## Table of maximum zone-centre phonon frequency without LO shift and transverse speed of sound for crystals that contain aluminium

All values in the following table come from PET-MAD-S 1.6 calculations in UPET and give the maximum zone-centre phonon frequency without LO shift and transverse speed of sound of 12 crystals that contain aluminium.

| crystal | structure | max. phonon at Γ, no LO shift (cm⁻¹) | transverse speed of sound (km/s) |
|---|---|---|---|
| Al4GaInN6 | Cm | 799 | 4.9 |
| AlGaSbN | Pmm2 | 736 | 2.6 |
| Hf2AlCu | Heusler | 311 | 1.5 |
| Al2InBi3 | P3m1 | 300 | 1.9 |
| Al5RhW2 | P4/mmm | 371 | 3.1 |
| AlGaIn4N6 | Cm | 669 | 3.4 |
| Al3B2As2P3 | R3m | 730 | 4.4 |
| AlAgTe2O8 | P2/c | 797 | 2.8 |
| Al4GeSb2Se | I-42m | 369 | 2.8 |
| AlGa2In3N6 | Cm | 712 | 3.6 |
| AlGaTe3 | C2/m | 279 | 2.0 |
| AlCd2AgSe4 | I-42m | 342 | 1.8 |

There is a general tendency for the transverse speed of sound to be higher in crystals whose maximum zone-centre phonon frequency without LO shift is higher, with some exceptions. AlGaSbN and Al5RhW2 break the pattern: AlGaSbN has the higher maximum zone-centre phonon frequency without LO shift of the two (736 cm⁻¹ versus 371 cm⁻¹), and still its transverse speed of sound (2.6 km/s) is lower than that of Al5RhW2 (3.1 km/s). Looking at the transverse speed of sound, the values span from 1.5 km/s for Hf2AlCu to 4.9 km/s for Al4GaInN6.